Below are the density of states near the Fermi level and substitution energy of 15 phosphorus-doped crystals. Each value was computed with PBEsol in the unnamed code.

```
crystal      crystal structure                     defect  DOS within 0.4 eV of the Fermi level (states/eV per atom)  substitution energy (eV)
Sr2RuO4                 I4/mmm  P-doped, cell of 35 atoms                                                      0.570                     5.224
Hf6O                     P-31c  P-doped, cell of 42 atoms                                                      0.609                     4.028
Ti6CN5                    C2/m  P-doped, cell of 24 atoms                                                      0.395                     3.959
HfTi7N4                   Amm2  P-doped, cell of 24 atoms                                                      0.514                     2.681
Sc7Cl10                   C2/m  P-doped, cell of 34 atoms                                                      0.593                     2.651
ThSiS                   I4/mmm  P-doped, cell of 30 atoms                                                      0.236                     1.596
Bi2Se                    P-3m1  P-doped, cell of 36 atoms                                                      0.565                     1.339
Ti3Se4                  P6_3/m  P-doped, cell of 28 atoms                                                      0.554                     0.887
TiFe4Si3                P4/mmm  P-doped, cell of 32 atoms                                                      0.586                     0.751
NbB                       Cmcm  P-doped, cell of 28 atoms                                                      0.288                     0.543
Cu3SbSe4                 I-42m  P-doped, cell of 32 atoms                                                      0.347                     0.365
BaZnPdSb2               P4/nmm  P-doped, cell of 30 atoms                                                      0.295                     0.220
ZrHfC2                    R-3m  P-doped, cell of 28 atoms                                                      0.164                     0.119
NiPtAs4                 P2_1/c  P-doped, cell of 24 atoms                                                      0.198                    −0.105
La6Bi3SbAs2               C2/m  P-doped, cell of 36 atoms                                                      0.231                    −0.623
```

The density of states near the Fermi level is highest for P-doped Hf6O (0.609 states/eV per atom) and lowest for P-doped ZrHfC2 (0.164 states/eV per atom). In most of the table, where the density of states near the Fermi level is higher, the substitution energy is higher as well. The tendency does not hold for P-doped TiFe4Si3 and P-doped Ti6CN5. The density of states near the Fermi level of P-doped TiFe4Si3, 0.586 states/eV per atom, is higher than that of P-doped Ti6CN5, 0.395 states/eV per atom, but its substitution energy, 0.751 eV, is lower than the 3.959 eV of P-doped Ti6CN5. P-doped Sr2RuO4 and P-doped Bi2Se have nearly the same density of states near the Fermi level (0.570 states/eV per atom and 0.565 states/eV per atom) but clearly different substitution energies (5.224 eV and 1.339 eV). Averaged over the 3 crystals that contain antimony, the density of states near the Fermi level is 0.291 states/eV per atom, compared with 0.439 states/eV per atom for the rest. Here the defects are neutral. In computing their energies, atoms are taken from or returned to the pure elements.